Here are 18 crystals that contain gold. For each I give the elastic constant C11, density and shear modulus as I calculated them at the MACE-MPA-0 level with MACE.

| crystal | structure | C11 (GPa) | density (g/cm³) | shear modulus (GPa) |
|---|---|---|---|---|
| CsAu3Se2 | P-3m1 | 15 | 7.2 | 3.1 |
| Cs2GaAuI6 | P4/mmm | 35 | 5.2 | 7.9 |
| Rb4AuRhC4 | P-3m1 | 39 | 4.3 | 14.6 |
| ZnAu2SnTe4 | I-42m | 47 | 6.9 | 9.6 |
| Ca3Au8 | Im-3m | 48 | 11.0 | 10.0 |
| InAu2Sn2Pb | R3m | 75 | 9.9 | 13.5 |
| Au8SO3 | P-42m | 83 | 11.8 | 5.2 |
| In2AgAu2 | P-3m1 | 83 | 11.0 | 12.5 |
| BaAu4P2 | R-3m | 89 | 10.9 | 11.1 |
| LaInAu | P-62m | 95 | 9.6 | 28.1 |
| InNiAuSn | P3m1 | 113 | 10.0 | 30.3 |
| NiAuSnBi | P3m1 | 120 | 11.1 | 28.3 |
| CuAu7 | Fm-3m | 151 | 17.1 | 22.2 |
| ScNiAu2O4 | P-3m1 | 154 | 8.8 | 44.5 |
| In2NiCu2Au | P3m1 | 166 | 10.7 | 22.8 |
| ScAuSn | P6_3/mmc | 168 | 9.6 | 41.9 |
| MgBe4Au3 | R3 | 172 | 10.3 | 27.6 |
| ZnCo3Au3Pd | P4mm | 230 | 13.3 | 56.5 |

- I get the highest shear modulus for ZnCo3Au3Pd (56.5 GPa) and the lowest shear modulus for CsAu3Se2 (3.1 GPa).
- As far as I can see, shear modulus and elastic constant C11 tend to rise together here.
- An exception I noticed is Rb4AuRhC4: its shear modulus of 14.6 GPa is above the 5.2 GPa of Au8SO3, but its elastic constant C11, 39 GPa, is lower than the 83 GPa I get for Au8SO3.